Calculated band gap and mean nearest-neighbour distance of films with (11-20) faces that contain nitrogen

Below are the band gap and mean nearest-neighbour distance of 13 films with (11-20) faces that contain nitrogen. They come from PBE calculations in VASP 6.6.1.

| crystal | crystal structure | film | band gap (eV) | mean nearest-neighbour distance (Å) |
|---|---|---|---|---|
| Ta2Nb2CN3(11-20) | P3m1 | 7.5 Å | 0.000 | 2.14 |
| TiHgN2(11-20) | P3m1 | 6.9 Å | 1.438 | 1.92 |
| CdSiN2(11-20) | R3m | 6.3 Å | 0.664 | 1.82 |
| ScGaN2(11-20) | P3m1 | 10.2 Å | 1.856 | 1.97 |
| AlGaB2N4(11-20) | P3m1 | 7.2 Å | 2.078 | 1.60 |
| VMoN2(11-20) | P-6m2 | 4.2 Å | 0.000 | 2.00 |
| In2PN(11-20) | P3m1 | 9.7 Å | 0.323 | 2.25 |
| BN(11-20) | wurtzite | 6.4 Å | 3.601 | 1.50 |
| NbN(11-20) | – | 9 Å, Nb at the surface | 0.000 | 2.16 |
| NbMoN2(11-20) | P6_3/mmc | 4.3 Å | 0.000 | 2.07 |
| InN(11-20) | wurtzite | 5.4 Å | 0.375 | 2.12 |
| TaNbN2(11-20) | P-6m2 | 8.9 Å | 0.000 | 2.16 |
| GaInN2(11-20) | – | 7 Å, Ga at the surface | 0.804 | 1.95 |

The mean nearest-neighbour distance is largest for In2PN(11-20), at 2.25 Å, and smallest for BN(11-20), at 1.50 Å. The band gap largely runs against the mean nearest-neighbour distance. Crystals with a larger mean nearest-neighbour distance mostly show a smaller band gap. An exception is ScGaN2(11-20). Its mean nearest-neighbour distance of 1.97 Å is larger than the 1.82 Å of CdSiN2(11-20). Its band gap of 1.856 eV is larger than the 0.664 eV of CdSiN2(11-20).